## Band gap and net spin moment per atom of crystals that contain fluorine

Below are band gap and net spin moment per atom of 10 crystals that contain fluorine. All values were calculated with r2SCAN in the unnamed plane-wave code. Structures were relaxed beforehand with PBEsol.

```
crystal  structure  band gap (eV)  net moment per atom (μB)
K3CeF6       Fm-3m           0.53                       0.1
VGeN2F2         Pm           0.52                       0.2
K2MnF4      I4/mmm           3.00                       0.0
Cu2F3         R-3c           0.00                       0.2
SmYO2F2        R3m           0.00                       0.8
MnCrF4        Cmmm           0.28                       0.2
CuPbF6         P-1           0.00                       0.1
V6O7F5        Amm2           0.00                       0.6
K2RhF6       P-3m1           0.31                       0.1
TiCuF6         P-1           0.86                       0.1
```

Crystals that contain potassium (3 of them) average 1.28 eV in band gap. The others average 0.24 eV. Net spin moment per atom tends to be smaller where band gap is larger. One exception: the band gap of VGeN2F2 is larger than that of CuPbF6, 0.52 eV against 0.00 eV, yet its net spin moment per atom, 0.2 μB, is larger than 0.1 μB.